Calculated transverse speed of sound, Poisson's ratio, maximum zone-centre phonon frequency without LO shift and minimum optical phonon frequency of crystals of four elements

Below are 11 crystals of four elements with their transverse speed of sound, Poisson's ratio, maximum zone-centre phonon frequency without LO shift and minimum optical phonon frequency, each calculated with SevenNet-l3i5 using SevenNet 0.13.0.

| crystal | transverse speed of sound (km/s) | Poisson's ratio | max. phonon at Γ, no LO shift (cm⁻¹) | min. optical phonon at Γ (cm⁻¹) |
|---|---|---|---|---|
| Ba2SrSn3O9 (Cmmm) | 3.635 | 0.2414 | 691 | 43 |
| NaNb2BiO6 (Fm-3m) | 2.902 | 0.3547 | 792 | -144 |
| Nb2AlCN2 (I4mm) | 4.118 | 0.3178 | 650 | 72 |
| Zn2GeSnO6 (R3) | 3.517 | 0.3071 | 658 | 108 |
| HfTiSn2O8 (C2/m) | 3.657 | 0.2955 | 734 | 101 |
| Sr2HfRuO6 (C2/m) | 2.808 | 0.3526 | 778 | 55 |
| LuGaIn2O6 (R3) | 2.921 | 0.3257 | 600 | 117 |
| Al3NiPtRu (P4mm) | 2.110 | 0.3959 | 341 | 61 |
| BaGa2Si2O8 (P-3) | 2.894 | 0.3249 | 1103 | 75 |
| ScTaFeRu (P4mm) | 2.094 | 0.3520 | 254 | 104 |
| Ba2SrNb3O9 (Cmmm) | 3.472 | 0.3078 | 545 | 59 |

In this table, Al3NiPtRu has the highest Poisson's ratio, at 0.3959, and Ba2SrSn3O9 the lowest, at 0.2414. The transverse speed of sound and the Poisson's ratio tend to move in opposite directions, so a higher transverse speed of sound usually comes with a lower Poisson's ratio. Compare NaNb2BiO6 and ScTaFeRu. The transverse speed of sound is higher for NaNb2BiO6 (2.902 km/s against 2.094 km/s), but the Poisson's ratio of NaNb2BiO6 is higher (0.3547 against 0.3520), contrary to the trend. If we split the table, the 3 crystals that contain tin come to a mean Poisson's ratio of 0.2813, compared with 0.3414 for the remaining ones. The table lists imaginary phonon frequencies as negative numbers. A structure with any of these is not stable in the form shown.